# Results for crystals that contain nickel: mean nearest-neighbour distance and density

The table lists 19 crystals that contain nickel with their mean nearest-neighbour distance and density. We calculated these values with MACE-MPA-0, using MACE. The mean atomic mass column requires no calculation. The formula alone determines it.

<table>
<tr><th>crystal</th><th>mean nearest-neighbour distance (Å)</th><th>mean atomic mass (u)</th><th>density (g/cm³)</th></tr>
<tr><td>NiSiN2 (P3m1)</td><td>1.78</td><td>29</td><td>4.748</td></tr>
<tr><td>Al7Ni3 (Im-3m)</td><td>2.45</td><td>36</td><td>4.127</td></tr>
<tr><td>Ni2H (R-3m)</td><td>1.83</td><td>39</td><td>8.297</td></tr>
<tr><td>Al3Ni2 (P-3m1)</td><td>2.44</td><td>40</td><td>4.756</td></tr>
<tr><td>Co2NiRuSi8 (Pmmm)</td><td>2.34</td><td>42</td><td>5.111</td></tr>
<tr><td>Co2NiRu2Si10 (Cm)</td><td>2.34</td><td>44</td><td>5.291</td></tr>
<tr><td>CoNiMo2Si8 (P2/m)</td><td>2.34</td><td>45</td><td>5.235</td></tr>
<tr><td>NiPd3Si8 (Pmmm)</td><td>2.43</td><td>50</td><td>5.315</td></tr>
<tr><td>CoNi3 (I4/mmm)</td><td>2.49</td><td>59</td><td>8.901</td></tr>
<tr><td>Mn2ZnNi4Ge (C2/m)</td><td>2.52</td><td>60</td><td>8.256</td></tr>
<tr><td>CoNi2PtSi4 (Pm)</td><td>2.32</td><td>60</td><td>7.846</td></tr>
<tr><td>CoNi2Cu2 (R3m)</td><td>2.49</td><td>61</td><td>8.922</td></tr>
<tr><td>CoNiCu2 (P2/c)</td><td>2.48</td><td>61</td><td>8.896</td></tr>
<tr><td>CoNi2Pt2Si4 (P3m1)</td><td>2.30</td><td>75</td><td>8.736</td></tr>
<tr><td>Ni3CuSn2 (P-6m2)</td><td>2.55</td><td>80</td><td>9.181</td></tr>
<tr><td>FeNi4Pd2Pt (P4mm)</td><td>2.55</td><td>87</td><td>11.228</td></tr>
<tr><td>Ni3Au (Imm2)</td><td>2.55</td><td>93</td><td>12.103</td></tr>
<tr><td>NiAuPdSn (P3m1)</td><td>2.55</td><td>120</td><td>10.526</td></tr>
<tr><td>NiPdPt2 (Pmmm)</td><td>2.69</td><td>139</td><td>15.874</td></tr>
</table>

In most cases, the crystals with a larger mean nearest-neighbour distance also have a higher mean atomic mass. Al7Ni3 and CoNi2Pt2Si4 form an exception. Al7Ni3 leads in mean nearest-neighbour distance, with 2.45 Å against 2.30 Å. Its mean atomic mass is lower nonetheless, with 36 u against 75 u. The mean nearest-neighbour distance barely separates Mn2ZnNi4Ge (2.52 Å) from NiAuPdSn (2.55 Å). The mean atomic mass does, with 60 u against 120 u. Among these crystals, the mean nearest-neighbour distance is largest for NiPdPt2 (2.69 Å). It is smallest for NiSiN2 (1.78 Å).